Mean nearest-neighbour distance and electron affinity of films with (11-20) faces that contain nitrogen

The mean nearest-neighbour distance and electron affinity given here for 19 films with (11-20) faces that contain nitrogen were obtained by calculation, using PBEsol as implemented in VASP 6.6.1.

```
crystal	crystal structure	film	mean nearest-neighbour distance (Å)	electron affinity (eV)
AlBPN(11-20)	R3m	6.3 Å	1.6939	3.952
CdSiN2(11-20)	R3m	7.8 Å	1.8212	4.649
AlN(11-20)	wurtzite	4.7 Å	1.8264	3.366
GaAl3N4(11-20)	P3m1	6.3 Å	1.8325	3.391
Ga3AlN4(11-20)	P3m1	7.9 Å	1.8766	3.889
Al4PN3(11-20)	P3m1	6.5 Å	1.8886	3.493
AlGaInN3(11-20)	P3m1	6.5 Å	1.8936	4.322
InAlN2(11-20)	P3m1	9.9 Å	1.9216	4.325
YAlN2(11-20)	P3m1	5.2 Å	1.9337	2.413
GaInN2(11-20)	P3m1	8.4 Å	1.9564	4.706
MgSnN2(11-20)	P3m1	3.4 Å	1.9589	4.319
Al2PN(11-20)	P3m1	8.6 Å	1.9793	3.977
Sc3AlN4(11-20)	R-3m	7.8 Å	2.0693	3.245
Sc5Al3In2N10(11-20)	–	8 Å, In at the surface	2.0839	3.443
Al3P2N(11-20)	P3m1	5.4 Å	2.0937	4.679
Al3AsPN(11-20)	P3m1	7.3 Å	2.1092	4.063
NaTaN2(11-20)	R-3m	4.7 Å	2.1259	3.206
In2AsN(11-20)	P3m1	3.9 Å	2.1837	3.779
Ca2IN(11-20)	R-3m	3.8 Å	2.4640	1.947
```

There is no clear connection between the electron affinity and the mean nearest-neighbour distance among these crystals. Of all crystals in the table, Ca2IN(11-20) has the largest mean nearest-neighbour distance (2.4640 Å) and AlBPN(11-20) the smallest (1.6939 Å).